The table holds the formation energy, Young's modulus, density and longitudinal speed of sound of 11 crystals that contain indium. All values are my own calculations with PET-MAD-S 1.6, run in UPET.

| crystal | formation energy (eV/atom) | Young's modulus (GPa) | density (g/cm³) | longitudinal speed of sound (km/s) |
|---|---|---|---|---|
| Al4GaInN6 (Pm) | -1.1764 | 278.8 | 4.6 | 8.61 |
| Al3Ga2InP5N (Cm) | -0.5492 | 122.2 | 3.6 | 6.45 |
| Al2InAsP4 (P3m1) | -0.2973 | 73.4 | 3.4 | 5.58 |
| In6PN5 (P3m1) | -0.0829 | 117.8 | 6.4 | 5.26 |
| Mg5AlIn (C2/m) | -0.0639 | 62.0 | 2.8 | 5.21 |
| CuInS2 (P-4m2) | -0.6606 | 63.7 | 4.7 | 4.64 |
| Al3In2Sb2As3 (Cm) | -0.3756 | 72.9 | 4.7 | 4.47 |
| In2AsP (Pca2_1) | -0.2422 | 82.2 | 5.6 | 4.27 |
| In5As3P2 (R3m) | -0.3729 | 68.1 | 5.2 | 4.24 |
| AlGa2InBi2As2 (Pm) | -0.2150 | 70.2 | 6.1 | 3.76 |
| GaIn6Sb7 (R3m) | -0.2290 | 56.0 | 5.6 | 3.61 |

Of all entries, Al4GaInN6 comes out with the highest longitudinal speed of sound (8.61 km/s), while GaIn6Sb7 has the lowest (3.61 km/s). As a rule, a higher longitudinal speed of sound goes with a higher Young's modulus in this table. Compare Mg5AlIn with In2AsP: the first has the higher longitudinal speed of sound (5.21 km/s against 4.27 km/s) and still the lower Young's modulus (62.0 GPa against 82.2 GPa). A further exception appears when I compare CuInS2 with AlGa2InBi2As2. CuInS2 has the higher longitudinal speed of sound of the two, 4.64 km/s against 3.76 km/s, yet the Young's modulus of CuInS2 is lower, with 63.7 GPa against 70.2 GPa for AlGa2InBi2As2. Averaged over the 3 crystals that contain nitrogen, the longitudinal speed of sound is 6.77 km/s. For the rest it is 4.47 km/s.